### Change in volume per atom and maximum gap near the Fermi level of point defects in crystals that contain aluminium: calculated values

The following table holds the change in volume per atom and maximum gap near the Fermi level of 10 point defects in crystals that contain aluminium. The values come from calculations in GPAW 26.7.0 with PBE+D3(BJ).

```
crystal,crystal structure,defect,change in volume (%),max. gap near the Fermi level (eV)
AlHO2,Cmc2_1,"12.5% Si, +0.8% biaxial strain in the (010) plane",3.12,4.95
AlN,wurtzite,25% C,4.19,2.42
Al2Se2BrCl,Pmm2,"O-doped, −1.2% biaxial strain in the (001) plane, cell of 24 atoms",-0.33,1.13
Al2AsP,P-4m2,"S-doped, cell of 32 atoms",-1.27,1.10
AlAsSe2S2,P-4,"Ge-doped, cell of 24 atoms",-2.02,1.06
GaAlP2,R3m,"As-doped, +4.5% biaxial strain in the (0001) plane, cell of 28 atoms",0.40,0.96
GaAlN2,P3m1,25% Sn,4.40,0.87
Al4Se3S,P3m1,"Ge-doped, cell of 32 atoms",-1.20,0.74
Al2Te3,R3,25% Mg,-0.38,0.41
Al2Ga6TeSe7,P3m1,16.7% Si,-0.28,0.20
```

In this set, the change in volume per atom does not follow the maximum gap near the Fermi level in any clear way. AlHO2 with 12.5% Si shows the largest maximum gap near the Fermi level in the table, 4.95 eV. The smallest maximum gap near the Fermi level, 0.20 eV, belongs to Al2Ga6TeSe7 with 16.7% Si.